The table below lists the formation energy, volume per atom and lattice parameter c of 14 crystals of the NiAs type. All values were calculated with r2SCAN+rVV10 in VASP.

```
crystal	formation energy (eV/atom)	volume per atom (Å³)	c (Å)
TaN	-1.16	10.75	5.8957
ZnSe	-0.52	18.78	6.1105
PbTe	-0.46	34.69	7.8984
NiAs	-0.31	13.97	4.9937
NiSe	-0.29	15.06	5.2393
NiTe	-0.18	18.07	5.2708
GeS	-0.12	19.96	6.7191
TcN	-0.09	9.56	5.6864
NiBi	0.00	19.05	5.2248
HgTe	0.00	28.36	7.3382
GeTe	0.04	26.89	7.2721
InN	0.15	12.93	5.6426
BN	0.43	5.37	4.0004
SiGe	0.45	17.73	5.8512
```

The formation energy spans from -1.16 eV/atom for TaN to 0.45 eV/atom for SiGe. The lattice parameter c and the formation energy show no clear relation in this table. TaN and SiGe have nearly the same lattice parameter c, 5.8957 Å and 5.8512 Å, but clearly different formation energy: -1.16 eV/atom against 0.45 eV/atom.